For 10 sheets that contain tantalum, I calculated the energy above the bulk and mean nearest-neighbour distance with r2SCAN+D3(BJ) in the unnamed plane-wave code. The results are in the table below.

| crystal | form | energy above the bulk (J/m²) | mean nearest-neighbour distance (Å) |
|---|---|---|---|
| Ta5Te2 | 2 layers | 0.678 | 2.8706 |
| TaMo4Se10 | 2 layers | 0.506 | 2.5282 |
| TaMo3Se8 | single layer | 0.481 | 2.5343 |
| TaWMoS6 | single layer | 0.479 | 2.4110 |
| TaS2 | single layer | 0.457 | 2.4668 |
| TaTeS | single layer | 0.456 | 2.5775 |
| Ta3NbS8 | single layer | 0.451 | 2.4666 |
| Ta2PdSe5 | 2 layers | 0.421 | 2.5467 |
| Hf3TaSe6S2 | 2 layers | 0.399 | 2.5821 |
| TaVS5 | single layer | 0.253 | 2.2281 |

The energy above the bulk ranges from 0.253 J/m² for TaVS5 to 0.678 J/m² for Ta5Te2. Across these crystals, the energy above the bulk and the mean nearest-neighbour distance vary without any clear relation to each other. Averaged over the 6 crystals that contain sulfur, the energy above the bulk is 0.416 J/m². For the remaining crystals it is 0.521 J/m².